# Cadmium-doped crystals: substitution energy and density of states near the Fermi level

The values in the table are computed ones: the substitution energy and density of states near the Fermi level of 8 cadmium-doped crystals, from LDA runs in VASP 6.6.1.

```json
[
  {"crystal": "Li2AgSn", "crystal structure": "Heusler", "defect": "Cd-doped, cell of 32 atoms", "substitution energy (eV)": 0.24, "DOS within 0.4 eV of the Fermi level (states/eV per atom)": 0.26},
  {"crystal": "Na2Au", "crystal structure": "I4/mcm", "defect": "Cd-doped, cell of 24 atoms", "substitution energy (eV)": 0.03, "DOS within 0.4 eV of the Fermi level (states/eV per atom)": 0.30},
  {"crystal": "Ti3Hg", "crystal structure": "Cu3Au type", "defect": "Cd-doped, cell of 32 atoms", "substitution energy (eV)": 0.56, "DOS within 0.4 eV of the Fermi level (states/eV per atom)": 1.31},
  {"crystal": "Al4CuPt", "crystal structure": "I422", "defect": "Cd-doped, cell of 24 atoms", "substitution energy (eV)": 0.75, "DOS within 0.4 eV of the Fermi level (states/eV per atom)": 0.36},
  {"crystal": "GaInSbAs", "crystal structure": "R3m", "defect": "Cd-doped, cell of 28 atoms", "substitution energy (eV)": -0.01, "DOS within 0.4 eV of the Fermi level (states/eV per atom)": 0.14},
  {"crystal": "TiTaAl6", "crystal structure": "Cmmm", "defect": "Cd-doped, +1.5% biaxial strain in the (001) plane, cell of 32 atoms", "substitution energy (eV)": 1.13, "DOS within 0.4 eV of the Fermi level (states/eV per atom)": 0.35},
  {"crystal": "Li5InTl", "crystal structure": "R3m", "defect": "Cd-doped, cell of 28 atoms", "substitution energy (eV)": 0.35, "DOS within 0.4 eV of the Fermi level (states/eV per atom)": 0.33},
  {"crystal": "Al2In2Sb3As", "crystal structure": "R3m", "defect": "Cd-doped, cell of 32 atoms", "substitution energy (eV)": 0.35, "DOS within 0.4 eV of the Fermi level (states/eV per atom)": 0.11}
]
```

- Sorted from the highest substitution energy to the lowest substitution energy, the list starts with Cd-doped TiTaAl6 at 1.13 eV and ends with Cd-doped GaInSbAs at -0.01 eV.
- Crystals with a higher density of states near the Fermi level tend to have a higher substitution energy as well, though this is not a strict rule.
- The tendency does not hold for Cd-doped Na2Au and Cd-doped Al2In2Sb3As. The density of states near the Fermi level of Cd-doped Na2Au is higher, 0.30 states/eV per atom compared with 0.11 states/eV per atom, but its substitution energy, 0.03 eV, is lower than that of Cd-doped Al2In2Sb3As, 0.35 eV.